Effective electron mass and band gap in a set of crystals of space group Pm that contain arsenic

The effective electron mass and band gap tabulated here were calculated for 6 crystals of space group Pm that contain arsenic. The calculations used PBE and were run in SIESTA 5.4.2. Structural relaxation was carried out separately, with PBEsol, before the present calculations were run. Unlike the other columns, the mean atomic mass is taken from the formula rather than from the calculations. Calculations of this sort leave open whether each of these crystals can be made. Some have so far existed only on paper.

| crystal | electron mass (mₑ) | band gap (eV) | mean atomic mass (u) |
|---|---|---|---|
| Al5GaSb5As | 0.084 | 0.5 | 74 |
| Al5GaSb3As3 | 0.106 | 0.7 | 66 |
| Al5GaSbAs5 | 0.121 | 0.9 | 58 |
| Al6Sb5As | 0.153 | 0.8 | 70 |
| Al6AsP5 | 0.315 | 1.4 | 33 |
| Na2AsPH8O10 | 0.687 | 4.4 | 15 |

There is a general tendency for the band gap to be smaller where the mean atomic mass is higher, although the pattern is not strict. One departure from the trend involves Al6Sb5As and Al5GaSb3As3. The mean atomic mass is 70 u for Al6Sb5As and 66 u for Al5GaSb3As3, whereas the band gap is 0.8 eV and 0.7 eV respectively, so the band gap of Al6Sb5As is larger despite its higher mean atomic mass.